Crystals that contain phosphorus with their computed mean nearest-neighbour distance and density

The table below lists the mean nearest-neighbour distance and density of 9 crystals that contain phosphorus. All values were calculated with PBE+D3(BJ) in VASP.

\begin{tabular}{lrrr}
\hline
crystal & structure & mean nearest-neighbour distance (Å) & density (g/cm³) \\
\hline
Sn2AsP & P4/mmm & 2.8135 & 6.40 \\
VSbP2I2 & P-6m2 & 2.7095 & 5.44 \\
ZrPtP2Br2 & Pm & 2.4844 & 6.46 \\
SiPbAsP & R3m & 2.3736 & 5.20 \\
Zn6P3Br2Cl & P31m & 2.3558 & 4.09 \\
AlB2P3 & P3m1 & 2.0120 & 2.57 \\
InB5P6 & Amm2 & 1.8952 & 2.92 \\
InPN2 & P3m1 & 1.8098 & 5.21 \\
InB5P2N4 & Cm & 1.5841 & 3.35 \\
\hline
\end{tabular}

Of all entries, Sn2AsP has the largest mean nearest-neighbour distance (2.8135 Å) and InB5P2N4 has the smallest mean nearest-neighbour distance (1.5841 Å). Looking down the table, you will see that a higher density mostly comes with a larger mean nearest-neighbour distance, although not in every case.

Zn6P3Br2Cl runs against this trend. Its mean nearest-neighbour distance is larger than that of InPN2 (2.3558 Å against 1.8098 Å), yet its density is lower (4.09 g/cm³ against 5.21 g/cm³). AlB2P3 is another exception. Its mean nearest-neighbour distance is larger than that of InB5P2N4 (2.0120 Å against 1.5841 Å), yet its density, at 2.57 g/cm³, is lower than the 3.35 g/cm³ of InB5P2N4.